# Maximum zone-centre phonon frequency without LO shift, density, mean nearest-neighbour distance and formation energy of crystals of space group R3m

The table below lists the maximum zone-centre phonon frequency without LO shift, density, mean nearest-neighbour distance and formation energy of 11 crystals of space group R3m. All values were calculated with PBEsol in VASP.

| crystal | max. phonon at Γ, no LO shift (cm⁻¹) | density (g/cm³) | mean nearest-neighbour distance (Å) | formation energy (eV/atom) |
|---|---|---|---|---|
| TlBiTeSe | 125 | 8.24 | 3.057 | -0.34 |
| CdSnPb2Se4 | 157 | 7.58 | 2.947 | -0.49 |
| In5BiSb4 | 176 | 5.97 | 2.832 | -0.04 |
| In4SbAs2P | 301 | 5.44 | 2.625 | -0.14 |
| Zn4HgS5 | 341 | 5.07 | 2.337 | -0.66 |
| Ga4In3P7 | 376 | 4.47 | 2.399 | -0.28 |
| SrZrO2 | 536 | 4.67 | 2.133 | -2.50 |
| ZrSnO3 | 584 | 5.92 | 2.064 | -2.57 |
| Zn3BeSeS3 | 591 | 4.21 | 2.274 | -0.79 |
| ScGaHgO4 | 632 | 7.19 | 2.008 | -2.04 |
| B5As2P3 | 793 | 3.98 | 1.973 | -0.25 |

Comparing any two crystals in the table, the one with the larger mean nearest-neighbour distance will usually have the lower maximum zone-centre phonon frequency without LO shift. This is a general pattern rather than a rule without exceptions. One exception is given by Ga4In3P7 and Zn4HgS5, with values of mean nearest-neighbour distance of 2.399 Å and 2.337 Å and values of maximum zone-centre phonon frequency without LO shift of 376 cm⁻¹ and 341 cm⁻¹. Here the crystal with the larger mean nearest-neighbour distance, Ga4In3P7, has the higher maximum zone-centre phonon frequency without LO shift. The crystal with the largest mean nearest-neighbour distance is TlBiTeSe (3.057 Å), and the one with the smallest mean nearest-neighbour distance is B5As2P3 (1.973 Å).